### Crystals of three elements, computed volume per atom and formation energy

The table lists volume per atom and formation energy for 12 crystals of three elements, calculated with RPBE in Quantum ESPRESSO.

| crystal | structure | volume per atom (Å³) | formation energy (eV/atom) |
|---|---|---|---|
| Al2SeO2 | I4/mmm | 12.923 | −1.6267 |
| ScInN2 | P4/mmm | 12.520 | −0.5729 |
| Al3Ni2Rh | P-3m1 | 12.959 | −0.7375 |
| ZrHfN2 | P4/mmm | 12.082 | −1.5544 |
| HfWN2 | P-6m2 | 11.270 | −0.6948 |
| AlBN2 | P3m1 | 8.446 | −0.7677 |
| LiAlSe2 | I-42d | 24.570 | −1.0585 |
| CdGeN2 | P3m1 | 14.380 | 0.4768 |
| TaVN | P3m1 | 12.339 | −0.7347 |
| Ta2MoN3 | R32 | 10.796 | −0.7100 |
| Fe2CoNi | P-6m2 | 11.648 | 0.0450 |
| TaMo2N3 | R32 | 10.544 | −0.4358 |

No clear link between formation energy and volume per atom appears in these data. Mean volume per atom: 11.547 Å³ for the 8 crystals that contain nitrogen, 15.525 Å³ for the rest. LiAlSe2 has the largest volume per atom, 24.570 Å³. AlBN2 has the smallest, 8.446 Å³.